Table of gap between filled and empty levels, distance to the site's neighbours and change in volume per atom for point defects in crystals that contain zinc

All values in the table were calculated with r2SCAN in the unnamed plane-wave code and give the gap between filled and empty levels, distance to the site's neighbours and change in volume per atom of 10 point defects in crystals that contain zinc.

| crystal | crystal structure | defect | gap between filled and empty levels (eV) | mean distance to neighbours (Å) | change in volume (%) |
|---|---|---|---|---|---|
| MgZn6Te7 | R3m | Al-doped, cell of 42 atoms | 0.000 | 2.692 | 1.05 |
| Zn4Hg3Te5Se2 | R3m | Ga-doped, cell of 42 atoms | 0.000 | 2.684 | 1.22 |
| Zn2SeS | P3m1 | Mg-doped, cell of 32 atoms | 2.111 | 2.470 | 0.96 |
| Zn2GeSnAs4 | I-4 | Pb-doped, cell of 40 atoms | 0.374 | 2.690 | 0.52 |
| Mg2Zn3O5 | Imm2 | Ag-doped, cell of 30 atoms | 0.300 | 2.204 | 1.74 |
| Zn2Cd3S5 | Cm | Mg-doped, cell of 30 atoms | 1.997 | 2.444 | −0.76 |
| Zn2Cd2SeS3 | R3m | Hg-doped, cell of 48 atoms | 0.901 | 2.542 | 0.10 |
| ZnCu2GeSe4 | I-42m | As-doped, cell of 32 atoms | 0.000 | 2.369 | −0.16 |
| ZnTe | zinc blende | 3.7% Ga | 0.000 | 2.749 | 0.83 |
| ZnGeN2 | Pna2_1 | B-doped, cell of 32 atoms | 0.000 | 1.624 | −3.59 |

The 3 crystals that contain sulfur have a mean gap between filled and empty levels of 1.670 eV, the others one of 0.096 eV. In this set, the distance to the site's neighbours does not follow the gap between filled and empty levels in any clear way.